Phosphorus-doped crystals: calculated maximum atomic spin moment, change in volume per atom and gap between filled and empty levels

Listed are 10 phosphorus-doped crystals with their maximum atomic spin moment, change in volume per atom and gap between filled and empty levels, as calculated by r2SCAN in the unnamed plane-wave code.

```
crystal    crystal structure                     defect  max. spin moment of an atom (μB)  change in volume (%)  gap between filled and empty levels (eV)
BaLa2PdO5             P4/mbm  P-doped, cell of 36 atoms                              0.31                 3.298                                       0.4
MgWO4                   P2/c  P-doped, cell of 24 atoms                              0.36                11.464                                       0.9
Sr3Al2O6              I4/mmm  P-doped, cell of 44 atoms                              0.43                 4.271                                       1.2
Cd5S4O                 I-4m2  P-doped, cell of 30 atoms                              0.40                 0.261                                       0.3
AlAgO2                  R-3m  P-doped, cell of 52 atoms                              0.36                 2.941                                       0.0
YGaO3                   Pnma  P-doped, cell of 40 atoms                              0.41                 4.147                                       1.3
CsCrS2                  R-3m  P-doped, cell of 28 atoms                              2.88                 0.383                                       0.7
GeNi2O4               spinel  P-doped, cell of 56 atoms                              1.68                 2.191                                       0.0
GaAgO2                Pna2_1  P-doped, cell of 32 atoms                              0.24                 2.184                                       0.3
MgMoO4                  C2/m  P-doped, cell of 48 atoms                              0.40                 4.730                                       0.8
```

The largest maximum atomic spin moment in the table is found for P-doped CsCrS2 (2.88 μB), the smallest for P-doped GaAgO2 (0.24 μB). No clear relation between the maximum atomic spin moment and the gap between filled and empty levels is found in this table.